Results: elastic constant C33, volume per atom and elastic constant C11 for crystals of space group R-3m

Below are the elastic constant C33, volume per atom and elastic constant C11 for 13 crystals of space group R-3m. All values are my own calculations, done with PET-OMat-S in UPET 0.3.1.

| crystal | C33 (GPa) | volume per atom (Å³) | C11 (GPa) |
|---|---|---|---|
| HgPb3Se4 | 65.8 | 28.567 | 25.1 |
| ScTaP2Cl2 | 61.9 | 18.949 | 67.3 |
| Ta2Nb2WSi5 | 179.3 | 16.926 | 217.8 |
| MnGa2Pt4Re | 195.1 | 15.435 | 235.9 |
| Hf2VMn4W | 267.3 | 14.085 | 287.4 |
| FeCuSi4 | 161.4 | 13.567 | 193.6 |
| Cu5Ru | 288.3 | 13.255 | 271.4 |
| Al2Cu3Ru3 | 337.2 | 13.119 | 289.3 |
| CuRhO2 | 371.7 | 11.987 | 199.5 |
| MnCo3 | 248.6 | 11.427 | 306.8 |
| HfNb3N4 | 319.7 | 11.214 | 393.4 |
| Nb3CrN4 | 329.1 | 10.434 | 433.0 |
| ZrV4N5 | 388.0 | 9.427 | 384.0 |

On the whole, the elastic constant C11 is lower where the volume per atom is larger. An exception is Hf2VMn4W: its volume per atom is larger than that of CuRhO2 (14.085 Å³ against 11.987 Å³), yet its elastic constant C11 is higher (287.4 GPa against 199.5 GPa). I get the largest volume per atom for HgPb3Se4, at 28.567 Å³, and the smallest volume per atom for ZrV4N5, at 9.427 Å³. Averaged over the 3 crystals that contain nitrogen, the volume per atom is 10.358 Å³. For the rest it is 15.732 Å³.